This table covers 8 point defects in crystals that contain silicon. For each, it gives the defect formation energy and maximum gap near the Fermi level, calculated with r2SCAN in VASP 6.6.1.

```
crystal     crystal structure                                      defect  defect formation energy (eV)  max. gap near the Fermi level (eV)
Si5GeC6                  P3m1           Cu interstitial, cell of 49 atoms                           6.1                               2.213
SiGe3O8                  C2/m         Ge-on-Si antisite, cell of 48 atoms                           3.1                               3.156
Si7Sn                    Amm2         Si-on-Sn antisite, cell of 32 atoms                          -0.8                               0.587
In2CdSiAs4              I-42m         Cd-on-In antisite, cell of 32 atoms                           1.0                               0.623
SiGeO4                     Pc   O vacancy (site 4 of 4), cell of 23 atoms                           3.2                               4.846
Cd4SiGeO8                P2/m  O vacancy (next to 1 Si), cell of 27 atoms                           4.3                               0.571
Si                   P6_3/mmc           Si interstitial, cell of 37 atoms                           3.9                               0.429
SiC                    P6_3mc           Ag interstitial, cell of 73 atoms                          11.4                               2.421
```

The defect formation energy is highest for the Ag interstitial in SiC, at 11.4 eV, and lowest for the Si-on-Sn antisite in Si7Sn, at -0.8 eV. The defect formation energy does not follow the maximum gap near the Fermi level in any clear way here.

The defects are neutral, and their energies are given for exchange of atoms with the pure elements.